## Bulk modulus and mean nearest-neighbour distance of crystals that contain silver

For 9 crystals that contain silver, the table gives the bulk modulus and mean nearest-neighbour distance. The calculations used RPBE as implemented in SIESTA.

| crystal | structure | bulk modulus (GPa) | mean nearest-neighbour distance (Å) |
|---|---|---|---|
| Cs2LaAgCl6 | Fm-3m | 21 | 3.0411 |
| BaAgBi | P6_3/mmc | 33 | 3.2265 |
| Ba2AgAuBi2 | P-6m2 | 34 | 3.2111 |
| Ba2AgAuBi2 | P-3m1 | 34 | 3.2073 |
| ScAg | CsCl type | 79 | 3.0060 |
| AgAu | P4/mmm | 91 | 2.9703 |
| AgAu3 | Cu3Au type | 100 | 2.9885 |
| CoAg | WC type | 111 | 2.7553 |
| TaNbAg2O6 | R3 | 120 | 2.0588 |

There is a tendency for the mean nearest-neighbour distance to decrease as the bulk modulus increases. An exception is Ba2AgAuBi2 (P-6m2). Its bulk modulus is higher than that of Cs2LaAgCl6 (34 GPa against 21 GPa), but its mean nearest-neighbour distance is larger: 3.2111 Å against 3.0411 Å.

The 3 crystals that contain bismuth have a mean bulk modulus of 34 GPa. The others have a mean of 87 GPa. The highest bulk modulus in the table is that of TaNbAg2O6, 120 GPa. The lowest is that of Cs2LaAgCl6, 21 GPa.